So we have 17 crystals of three elements. For each, the table shows the formation energy and volume per atom, calculated with r2SCAN. The code was GPAW 26.7.0.

```
crystal                    formation energy (eV/atom)  volume per atom (Å³)
Zn2FeH6 (Fm-3m)                                  0.12                  6.67
Ba2SO (Pmma)                                    -2.41                 26.51
TaSi2C3 (I-4m2)                                  0.01                 11.68
CaCu4Pt (P-6m2)                                 -0.32                 15.52
Pb2TeSe (Pm)                                    -0.57                 32.18
KNiF3 (cubic perovskite)                        -2.64                 12.96
GeBi2S4 (I-4m2)                                 -0.26                 24.56
BaGa3Sn2 (P-3m1)                                -0.29                 26.19
KGaTe2 (I-42d)                                  -0.82                 36.20
KHgBr3 (cubic perovskite)                       -1.20                 34.49
YAl5N6 (P-3m1)                                  -1.33                  9.29
NbMoN (P4/nmm)                                  -0.90                 12.40
AlBSb2 (P-4m2)                                   0.21                 23.46
SrSn2As2 (R-3m)                                 -0.63                 28.03
TiMoN2 (P-6)                                    -1.07                 10.50
W2Mo3N5 (P-6m2)                                 -0.33                 10.15
NbCrC (P4/nmm)                                  -0.36                 11.55
```

Compare the formation energy with the volume per atom. There's no clear pattern in this table. There are 3 crystals here that contain potassium. On average their formation energy is -1.55 eV/atom, against -0.58 eV/atom for the remaining ones. For the formation energy, the two ends are AlBSb2 at 0.21 eV/atom and KNiF3 at -2.64 eV/atom.